# The densities of states at the Fermi level of some crystals that contain niobium

We calculated the densities of states at the Fermi level of 9 crystals that contain niobium with PBE. The calculations were run in GPAW. The results are in the table. The relaxation of the structures was done beforehand, with PBEsol. The column with the mean atomic mass needs no calculation. The formula is enough to find it.

```
crystal	DOS at the Fermi level (states/eV per atom)	mean atomic mass (u)
TiNbO4 (I-4m2)	0.561	34.13
ScNbC2 (R-3m)	0.155	40.47
TiNbSi3Ge (C2)	0.257	49.61
Nb3Co3SiGe2 (P-62m)	0.630	69.87
NbCo2 (cubic Laves)	1.491	70.26
LuNbC2 (R-3m)	0.166	72.97
TaNbC2 (P-6m2)	0.440	74.47
TaNbN2 (P3m1)	0.253	75.47
TaNbP2 (P3m1)	0.442	83.95
```

There is no clear trend between density of states at the Fermi level and mean atomic mass in this set of crystals. The 3 crystals that contain carbon have a mean density of states at the Fermi level of 0.254 states/eV per atom. For the rest, the mean is 0.606 states/eV per atom.